Here are the band gaps of 8 crystals of space group P6_3mc, as obtained from PBEsol0 calculations with PySCF. The crystal structures were relaxed with PBEsol beforehand, and these calculations use those geometries. The mean atomic mass column needs no calculation, since it is fixed by the formula.

| crystal | band gap (eV) | mean atomic mass (u) |
|---|---|---|
| LiCSN | 6.343 | 16.25 |
| CuCSN | 3.636 | 30.41 |
| AgCSN | 3.690 | 41.49 |
| Zn2SeS | 3.015 | 60.45 |
| AuCSN | 2.554 | 63.76 |
| SnC | 3.305 | 65.36 |
| Cd2SeS | 2.048 | 83.96 |
| Hg2SeS | 0.000 | 128.05 |

Hg2SeS sits at the low end with a band gap of 0.000 eV, and LiCSN at the high end with 6.343 eV. There is a tendency for the band gap to be smaller where the mean atomic mass is higher. AgCSN and CuCSN go against this: the mean atomic mass of AgCSN is higher (41.49 u against 30.41 u), yet its band gap is larger (3.690 eV against 3.636 eV). Averaged over the 3 entries that contain selenium, the band gap is 1.688 eV. The remaining crystals average 3.906 eV. Along CuCSN 3.636 eV, AgCSN 3.690 eV, AuCSN 2.554 eV, with a single element swapped down the group, the band gap does not change steadily in either direction. Whether every one of these crystals can actually be made is not something these calculations tell you. Some are known only on paper.